**Table of formation energy, band gap, density and lattice parameter c for crystals of space group I-42d that contain selenium**

This table holds 6 crystals of space group I-42d that contain selenium. Each row gives the formation energy, band gap, density and lattice parameter c, calculated with HSE06 in the unnamed plane-wave code.

```
crystal	formation energy (eV/atom)	band gap (eV)	density (g/cm³)	c (Å)
AgBSe2	-0.1509	2.65	6.02	9.1540
CuBSe2	-0.2400	2.38	5.68	9.5799
GaAgSe2	-0.5804	1.39	5.54	11.0693
AlAuSe2	-0.5968	1.15	6.53	11.1819
GaCuSe2	-0.6358	1.36	5.45	11.1090
LiAlSe2	-1.2398	3.97	3.43	10.7770
```

The table shows a trend. The lattice parameter c is usually smaller in crystals whose band gap is larger. AgBSe2 has a band gap of 2.65 eV and a lattice parameter c of 9.1540 Å. LiAlSe2 has a larger band gap, 3.97 eV. Its lattice parameter c, 10.7770 Å, is nonetheless larger. This pair goes against the trend. AgBSe2 shows the smallest lattice parameter c, 9.1540 Å. AlAuSe2 shows the largest, 11.1819 Å.